Maximum shift of a host atom and defect formation energy for a set of carbon vacancies: calculated values

The table below lists the maximum shift of a host atom and defect formation energy of 10 carbon vacancies, calculated with r2SCAN in GPAW.

```
crystal  crystal structure                                               defect  max. shift of a host atom (Å)  defect formation energy (eV)
Si5PbC6                 Pm            C vacancy (site 1 of 6), cell of 23 atoms                           0.56                           2.2
Si5SnC6               P31m            C vacancy (site 3 of 3), cell of 35 atoms                           0.47                           3.9
Ge3C                 P-6m2                          C vacancy, cell of 31 atoms                           0.32                           2.4
Si2C3                I-4m2            C vacancy (site 4 of 4), cell of 49 atoms                           0.22                           3.9
Ta2VC3              I4/mmm   C vacancy (next to 5 Ta and 1 V), cell of 29 atoms                           0.18                           0.7
HfTa3C4              Pm-3m  C vacancy (next to 2 Hf and 4 Ta), cell of 31 atoms                           0.13                           1.0
Ge7C                 P-43m                          C vacancy, cell of 31 atoms                           0.12                           0.2
SnC                 P6_3mc            C vacancy (site 2 of 2), cell of 31 atoms                           0.11                           0.8
GeSiC2               P-4m2           C vacancy (next to 4 Ge), cell of 31 atoms                           0.02                           2.8
SiC            zinc blende                          C vacancy, cell of 31 atoms                           0.02                           4.7
```

The defect formation energy and the maximum shift of a host atom do not appear to be related in any systematic way here.

All defects are treated as neutral, and their energies refer to atoms exchanged with the pure elements.